The table below lists the band gaps of 11 crystals of space group R3m, which I calculated with PBEsol in Elk. The crystal structures had been relaxed beforehand with a different method, PBE. Unlike the other values, the mean atomic mass follows from the chemical formula and not from the calculations. Calculations with PBEsol usually underestimate band gaps compared with measurement.

```
crystal    mean atomic mass (u)  band gap (eV)
ZnSiN2                     30.4           0.60
ZnGeN2                     41.5           0.00
Na3SI                      45.6           2.37
MgGeSeS                    52.0           0.90
ZnSnN2                     53.0           0.00
V2MnCoAs2                  60.9           0.15
NaAgBrCl                   61.6           2.05
GaInP2                     61.6           0.46
GeTe                      100.1           0.53
In2SbAs                   106.6           0.00
ZnCdTe2                   108.2           0.52
```

Knowing the band gap of a crystal in this table tells us little about its mean atomic mass.